For 11 crystals of space group P3m1 that contain sulfur, I calculated the band gap and lattice parameter a with PBE+U as implemented in VASP. The results are collected in the following table. Note on the mean atomic mass: it follows from the formula and does not depend on the calculations.

```json
[
  {"crystal": "GaCuS2", "band gap (eV)": 0.000, "a (Å)": 3.800, "mean atomic mass (u)": 49.35},
  {"crystal": "Zn2SeS", "band gap (eV)": 1.717, "a (Å)": 3.923, "mean atomic mass (u)": 60.45},
  {"crystal": "MgPbS2", "band gap (eV)": 1.242, "a (Å)": 4.135, "mean atomic mass (u)": 73.91},
  {"crystal": "ZnPbS2", "band gap (eV)": 0.974, "a (Å)": 3.914, "mean atomic mass (u)": 84.17},
  {"crystal": "ZnHgSeS", "band gap (eV)": 0.000, "a (Å)": 4.075, "mean atomic mass (u)": 94.25},
  {"crystal": "ZnPbSeS", "band gap (eV)": 0.933, "a (Å)": 3.940, "mean atomic mass (u)": 95.90},
  {"crystal": "CdPbS2", "band gap (eV)": 1.261, "a (Å)": 4.258, "mean atomic mass (u)": 95.93},
  {"crystal": "MgPb2SeS2", "band gap (eV)": 0.567, "a (Å)": 4.102, "mean atomic mass (u)": 96.97},
  {"crystal": "CdPb2SeS2", "band gap (eV)": 0.706, "a (Å)": 4.178, "mean atomic mass (u)": 111.65},
  {"crystal": "HgPbS2", "band gap (eV)": 0.607, "a (Å)": 4.277, "mean atomic mass (u)": 117.98},
  {"crystal": "HgPb2SeS2", "band gap (eV)": 0.364, "a (Å)": 4.218, "mean atomic mass (u)": 126.35}
]
```

For the series ZnPbS2 0.974 eV, CdPbS2 1.261 eV, HgPbS2 0.607 eV, in which a single element moves down its group, the band gap rises at some steps and falls at others. In this table I see no clear relation between the band gap and the mean atomic mass. I find a mean band gap of 0.324 eV for the 3 crystals that contain mercury, and 0.925 eV for the rest.